**Ionisation energy, electron affinity and band gap in a set of films with (100) faces**

The table gives calculated ionisation energy, electron affinity and band gap for 11 films with (100) faces. The calculations were done in CP2K 2026.2 at the LDA level. Before these calculations, the crystal structures had been relaxed with HSE06.

```
crystal          crystal structure    film  ionisation energy (eV)  electron affinity (eV)  band gap (eV)
GeSn4Te5(100)                   I4  19.7 Å                     4.7                    4.05            0.7
ZnAlNO(100)                 Pca2_1   8.2 Å                     5.8                    4.02            1.8
Pb3O4(100)                    Pbam  13.6 Å                     6.6                    5.21            1.3
AlAgHg2S4(100)               I-42m   5.8 Å                     6.3                    4.41            1.9
Ag2SnSeS2(100)              Cmc2_1   6.1 Å                     5.9                    4.37            1.6
Cd3Hg2SeS4(100)              I-4m2   4.2 Å                     5.7                    4.20            1.5
Ga2In3P5(100)                I-4m2   8.0 Å                     5.3                    4.21            1.1
Zn2GaNO2(100)               Cmc2_1  14.4 Å                     6.0                    4.65            1.3
Mg2CdSeS2(100)              Cmc2_1   6.2 Å                     6.1                    3.63            2.5
Bi2SO2(100)                   Pnnm   5.7 Å                     5.5                    4.26            1.2
Cd2SiSnP4(100)                 I-4  11.5 Å                     5.2                    4.35            0.9
```

The largest band gap we found belongs to Mg2CdSeS2(100), at 2.5 eV. The smallest belongs to GeSn4Te5(100), at 0.7 eV. When we compare the band gap with the ionisation energy, we see that a larger band gap usually comes with a higher ionisation energy.

ZnAlNO(100) and Pb3O4(100) depart from this pattern. The band gap is larger for ZnAlNO(100) (1.8 eV) than for Pb3O4(100) (1.3 eV), yet the ionisation energy of ZnAlNO(100), at 5.8 eV, is lower than the 6.6 eV found for Pb3O4(100). For the 3 crystals in the table that contain selenium, the mean band gap comes to 1.9 eV. For all the others it is 1.3 eV.